Computed shear modulus, bulk modulus and volume per atom for crystals of two elements

We report here the shear modulus, bulk modulus and volume per atom of 11 crystals of two elements, as calculated at the PET-OMat-S level in UPET 0.3.1.

| crystal | shear modulus (GPa) | bulk modulus (GPa) | volume per atom (Å³) |
|---|---|---|---|
| Cu3Ir (Cu3Au type) | 52 | 181 | 12.58 |
| IrW (Pmma) | 166 | 314 | 15.19 |
| MnSi (P2_13) | 127 | 155 | 11.56 |
| LaP (rock salt) | 40 | 69 | 27.71 |
| Al2Ru (Pnma) | 82 | 158 | 14.13 |
| LaMg (CsCl type) | 15 | 32 | 31.26 |
| Co5Ir3 (Cmm2) | 118 | 166 | 12.33 |
| CdTe (wurtzite) | 13 | 32 | 36.37 |
| Ag5Pd3 (I4/mmm) | 35 | 113 | 16.77 |
| InP (NiAs type) | 15 | 71 | 21.65 |
| Hf2C (CdI2 type) | 49 | 144 | 16.57 |

At 166 GPa, the shear modulus of IrW is the highest in the set. The lowest value, 13 GPa, belongs to CdTe. Broadly speaking, the bulk modulus follows the shear modulus: where one is higher, the other is usually higher. MnSi and Cu3Ir depart from this pattern: with 127 GPa against 52 GPa, MnSi has the higher shear modulus, yet its bulk modulus of 155 GPa is lower than the 181 GPa found for Cu3Ir. Of the crystals in the table, 3 contain iridium. Their mean shear modulus is 112 GPa, whereas the remaining crystals average 47 GPa.